Below, 8 films that contain aluminium with their mean nearest-neighbour distance and work function, each value calculated at the r2SCAN level in VASP 6.6.1.

| crystal | crystal structure | film | mean nearest-neighbour distance (Å) | work function (eV) |
|---|---|---|---|---|
| Al2In(11-20) | CdI2 type | 4.5 Å | 2.8925 | 4.3 |
| TaNb2Al9(001) | Immm | 11.5 Å | 2.6919 | 4.4 |
| AlRu(110) | – | 11 Å, Al at the surface | 2.5655 | 4.8 |
| TiTaAl3Co(010) | Amm2 | 7.3 Å | 2.5409 | 4.2 |
| Al2Cu(100) | I4/mcm | 12.0 Å | 2.4869 | 4.5 |
| AlP(10-10) | NiAs type | 12.4 Å | 2.4789 | 5.9 |
| TiAl2CoNi2(010) | Amm2 | 8.1 Å | 2.3567 | 4.6 |
| TiAlN2(11-20) | R-3m | 7.2 Å | 1.9852 | 3.7 |

Of all entries, AlP(10-10) has the largest work function, at 5.9 eV. TiAlN2(11-20) has the smallest, at 3.7 eV. Sorted by mean nearest-neighbour distance, the work function values are scattered without a clear pattern. The mean nearest-neighbour distance of Al2Cu(100) (2.4869 Å) is close to that of AlP(10-10) (2.4789 Å). Their work function values, 4.5 eV and 5.9 eV, are not.